# Crystals of space group C2/m and their Debye temperature and Poisson's ratio

The following table contains calculated Debye temperature and Poisson's ratio for 9 crystals of space group C2/m. All calculations used SevenNet-0+D3(BJ) and were run in SevenNet.

| crystal | elastic Debye temperature (K) | Poisson's ratio |
|---|---|---|
| Cd2HgF6 | 206.1 | 0.414 |
| ScInO3 | 367.1 | 0.382 |
| AlInCu2O4 | 411.9 | 0.359 |
| ZnSnO3 | 432.2 | 0.279 |
| AlGaCu2O4 | 487.8 | 0.347 |
| ScGaO3 | 527.7 | 0.317 |
| Sc3AlIn2N6 | 591.5 | 0.303 |
| HfTi2SiO8 | 658.3 | 0.287 |
| ScAlO3 | 659.6 | 0.298 |

In most cases, a crystal whose Poisson's ratio is higher has a Debye temperature that is lower. Sc3AlIn2N6 and ZnSnO3 provide a counterexample. The Poisson's ratio of Sc3AlIn2N6 is higher (0.303 against 0.279), but the Debye temperature of Sc3AlIn2N6 is higher (591.5 K against 432.2 K). In the series ScAlO3 659.6 K, ScGaO3 527.7 K, ScInO3 367.1 K, only one element is replaced by the next heavier member of its group, and the Debye temperature diminishes with every substitution.